## Mean nearest-neighbour distance and density: values for crystals that contain silicon

The following entries cover 10 crystals that contain silicon. Their mean nearest-neighbour distance and density are calculated values, obtained with PBEsol in GPAW 26.7.0. Unlike the other columns, the mean atomic mass comes from the formula rather than from the calculations.

| crystal | mean nearest-neighbour distance (Å) | density (g/cm³) | mean atomic mass (u) |
|---|---|---|---|
| ZnSiO3 (Ibam) | 1.70 | 3.320 | 28.3 |
| HfSiGeSnO8 (Pm) | 1.91 | 6.943 | 43.8 |
| SiGe5Sn3C9 (P31m) | 1.98 | 6.028 | 47.5 |
| FeNiSi2 (Pmn2_1) | 2.27 | 6.117 | 42.7 |
| CoNi3Si2Ge2 (P4mm) | 2.35 | 7.560 | 54.6 |
| SiPb2C (R3m) | 2.39 | 7.925 | 113.6 |
| Pd4SiGe3 (Pm) | 2.47 | 8.973 | 84.0 |
| CePt2Si2 (P4/nmm) | 2.58 | 11.242 | 117.3 |
| Si3Bi (Im-3m) | 2.73 | 5.959 | 73.3 |
| SrCaSi (Pnma) | 3.09 | 2.936 | 51.9 |

No crystal in the table exceeds the density of CePt2Si2, which is 11.242 g/cm³, and none falls below that of SrCaSi, which is 2.936 g/cm³. A higher mean atomic mass generally goes with a higher density in this table, with some exceptions. Compared with HfSiGeSnO8, Si3Bi has the higher mean atomic mass (73.3 u against 43.8 u) and yet the lower density (5.959 g/cm³ against 6.943 g/cm³). Although the atoms of Si3Bi are heavier, it is the less dense of the two because they take up more room, with a volume per atom of 20.4 Å³ against 10.5 Å³ for HfSiGeSnO8. Density is mean atomic mass divided by volume per atom, so this accounts for the difference.